The table below lists the defect formation energy and density of states near the Fermi level of 17 sulfur vacancies, all calculated with r2SCAN+D3(BJ) in VASP.

| crystal | crystal structure | defect | defect formation energy (eV) | DOS within 0.4 eV of the Fermi level (states/eV per atom) |
|---|---|---|---|---|
| TaMoSe2S2 | P-6m2 | S vacancy, cell of 23 atoms | 3.0 | 0.193 |
| NbW3S8 | Pmm2 | S vacancy (site 3 of 4), cell of 23 atoms | 3.4 | 0.202 |
| GeSeS | P-3m1 | S vacancy, cell of 53 atoms | 1.5 | 0.204 |
| NbW3SeS7 | P3m1 | S vacancy (site 3 of 7), cell of 35 atoms | 3.7 | 0.210 |
| VWS4 | P-6m2 | S vacancy (next to 3 W), cell of 23 atoms | 3.5 | 0.212 |
| ZrHf2Nb2S10 | Cm | S vacancy (site 4 of 10), cell of 29 atoms | 2.9 | 0.227 |
| TiWSe2S2 | P-6m2 | S vacancy, cell of 23 atoms | 1.5 | 0.241 |
| Hf2TaSnS8 | P3m1 | S vacancy (site 7 of 8), cell of 47 atoms | 4.6 | 0.276 |
| W3MoTe4S4 | Pm | S vacancy (site 1 of 4), cell of 23 atoms | 2.4 | 0.281 |
| TaMo3S8 | Pmm2 | S vacancy (site 1 of 4), cell of 23 atoms | 3.5 | 0.287 |
| Nb2Sn2SeS7 | P3m1 | S vacancy (site 6 of 7), cell of 35 atoms | 2.5 | 0.302 |
| Hf2Te3S | C2/m | S vacancy, cell of 35 atoms | 4.2 | 0.303 |
| TaWSe2S2 | P3m1 | S vacancy (next to 3 W), cell of 23 atoms | 4.0 | 0.377 |
| TaWSe3S | P3m1 | S vacancy, cell of 23 atoms | 4.1 | 0.382 |
| HfTiSe2S2 | Pm | S vacancy (next to 1 Hf and 2 Ti), cell of 23 atoms | 2.9 | 0.406 |
| TiMoTe2S2 | P-6m2 | S vacancy, cell of 23 atoms | 1.1 | 0.433 |
| HfNbS4 | P-3m1 | S vacancy (next to 3 Hf), cell of 23 atoms | 4.4 | 0.495 |

The density of states near the Fermi level ranges from 0.193 states/eV per atom for the S vacancy in TaMoSe2S2 up to 0.495 states/eV per atom for the S vacancy in HfNbS4. There is no clear link between the defect formation energy and the density of states near the Fermi level among these crystals. We treat the defects as neutral, and the energies assume that atoms are exchanged with the pure elements.